Using PET-OMAD-S as implemented in UPET 0.3.1, we obtain the mean nearest-neighbour distance and surface energy of 6 films with (100) faces, shown in the table.

| crystal | crystal structure | film | mean nearest-neighbour distance (Å) | surface energy (J/m²) |
|---|---|---|---|---|
| LaCu2Si2(100) | I4/mmm | 6.2 Å | 2.492 | 1.36 |
| AlCu(100) | C2/m | 13.7 Å | 2.446 | 1.44 |
| TiSi(100) | Pnma | 12.9 Å | 2.455 | 2.49 |
| ZrAl3(100) | I4/mmm | 8.0 Å | 2.798 | 1.71 |
| CaBe2Ge2(100) | P4/nmm | 8.1 Å | 2.433 | 0.98 |
| SnP(100) | I4mm | 11.6 Å | 2.602 | 0.74 |

The surface energy and the mean nearest-neighbour distance show no clear relation in this table. The mean nearest-neighbour distance ranges from 2.433 Å for CaBe2Ge2(100) to 2.798 Å for ZrAl3(100).